**Calculated formation energy, density of states near the Fermi level and volume per atom of crystals that contain nickel**

The table reports formation energy, density of states near the Fermi level and volume per atom for 9 crystals that contain nickel. These values were not measured but calculated, with r2SCAN in VASP.

```
crystal      structure  formation energy (eV/atom)  DOS within 0.2 eV of the Fermi level (states/eV per atom)  volume per atom (Å³)
ZnNi            P4/mmm                     -0.2569                                                       0.28                  11.6
CoNi3Si2Ge2         Pm                     -0.3515                                                       0.29                  12.5
CoNiSiGe        Pmc2_1                     -0.3226                                                       0.29                  12.4
Ni3Cu3Sn2          R3m                     -0.0181                                                       0.43                  13.3
NiRuGe2         P4/mmm                     -0.0650                                                       0.46                  13.2
Ca2Ni2O5        P4/mmm                     -1.9689                                                       0.47                  11.1
Ni3Au3Sn2           Pm                      0.0039                                                       0.48                  15.8
NiPt2Rh           P3m1                      0.0115                                                       1.11                  14.1
NiPtIr2           Pmmm                      0.0866                                                       1.19                  13.7
```

A broad positive relation between formation energy and density of states near the Fermi level is seen: the crystals with a higher formation energy mostly show a higher density of states near the Fermi level. One deviation is seen for ZnNi compared with Ca2Ni2O5: the formation energy is higher for ZnNi (-0.2569 eV/atom) than for Ca2Ni2O5 (-1.9689 eV/atom), whereas the density of states near the Fermi level of ZnNi (0.28 states/eV per atom) is lower than that of Ca2Ni2O5 (0.47 states/eV per atom).